Maximum zone-centre phonon frequency without LO shift and mean nearest-neighbour distance of crystals that contain chromium

For this exercise I calculated the maximum zone-centre phonon frequency without LO shift and mean nearest-neighbour distance of 7 crystals that contain chromium with PBE, running VASP, and collected the results in the table below.

| crystal | structure | max. phonon at Γ, no LO shift (cm⁻¹) | mean nearest-neighbour distance (Å) |
|---|---|---|---|
| CrBrCl | P4/nmm | 190 | 2.803 |
| CrIr3 | Cu3Au type | 178 | 2.701 |
| CrRh3 | Cu3Au type | 222 | 2.681 |
| NaCrP2S7 | C2 | 564 | 2.172 |
| Cr3GaN | Pm-3m | 647 | 2.069 |
| LuCrO3 | R-3c | 704 | 2.006 |
| TiCrH | Amm2 | 1728 | 1.847 |

No crystal in the table has a mean nearest-neighbour distance above that of CrBrCl (2.803 Å) or below that of TiCrH (1.847 Å). As a rule, where the mean nearest-neighbour distance is larger, the maximum zone-centre phonon frequency without LO shift is lower. Not every pair fits. The maximum zone-centre phonon frequency without LO shift of CrBrCl is higher than that of CrIr3 (190 cm⁻¹ against 178 cm⁻¹), although the mean nearest-neighbour distance of CrBrCl is larger (2.803 Å against 2.701 Å).